# Computed formation energy, density, volume per atom and band gap for a set of crystals that contain lutetium

For 10 crystals that contain lutetium, the formation energy, density, volume per atom and band gap were calculated with r2SCAN, using VASP, and are listed below.

| crystal | structure | formation energy (eV/atom) | density (g/cm³) | volume per atom (Å³) | band gap (eV) |
|---|---|---|---|---|---|
| LuYGe2O7 | C2 | -2.8616 | 5.68 | 13.859 | 4.490 |
| LuScB2S6 | R-3 | -1.3135 | 3.59 | 20.078 | 1.991 |
| LuSc2AlO6 | R3 | -3.6950 | 5.76 | 11.181 | 5.023 |
| LuGe3H3O6 | R3m | -1.4828 | 4.34 | 14.482 | 2.376 |
| LaLuY2O6 | Cm | -3.8120 | 6.93 | 14.074 | 4.468 |
| LuScO3 | R-3c | -3.6158 | 6.63 | 13.420 | 3.513 |
| LaLuSc2O6 | P-3m1 | -3.7861 | 5.87 | 14.139 | 3.536 |
| Lu4Zn2CuIr | R-3m | -0.5573 | 11.42 | 19.744 | 0.000 |
| LuPd2Sn | Heusler | -0.9023 | 11.33 | 18.567 | 0.000 |
| LuAlO3 | P2_1/m | -3.5372 | 7.51 | 11.060 | 4.340 |

In most cases, a larger band gap goes with a smaller volume per atom. The tendency does not hold for LuYGe2O7 compared with LuAlO3. Although the band gap of LuYGe2O7 is larger, at 4.490 eV against 4.340 eV, its volume per atom of 13.859 Å³ is larger than the 11.060 Å³ of LuAlO3.